### Crystals of space group F-43m: lattice parameter a and density of states near the Fermi level

The table lists the lattice parameter a and density of states near the Fermi level of 9 crystals of space group F-43m. All values were calculated with r2SCAN in GPAW.

```
crystal   a (Å)  DOS within 0.2 eV of the Fermi level (states/eV per atom)
Li2GaRh    5.96                                                      0.314
Li2AlRh    5.98                                                      0.315
Be5Au      6.12                                                      0.146
Li2InNi    6.16                                                      0.449
Ni2AuSn    6.19                                                      0.584
Li2InRh    6.28                                                      0.343
TaAlAgRu   6.32                                                      0.901
Li2InPt    6.34                                                      0.339
TiAlPt4    7.34                                                      0.686
```

Sorted by density of states near the Fermi level, the table starts with Be5Au at 0.146 states/eV per atom. It ends with TaAlAgRu at 0.901 states/eV per atom. Where the density of states near the Fermi level is higher, the lattice parameter a is mostly larger too. Ni2AuSn and Li2InPt go against this tendency. Ni2AuSn has the higher density of states near the Fermi level, 0.584 states/eV per atom against 0.339 states/eV per atom. Yet its lattice parameter a is smaller, 6.19 Å against 6.34 Å. Taken together, the 3 crystals that contain aluminium average 0.634 states/eV per atom in density of states near the Fermi level. The remaining crystals average 0.362 states/eV per atom. The density of states near the Fermi level does not follow one direction in the series Li2AlRh 0.315 states/eV per atom, Li2GaRh 0.314 states/eV per atom, Li2InRh 0.343 states/eV per atom. Only one element is replaced, each time by the next one down its group.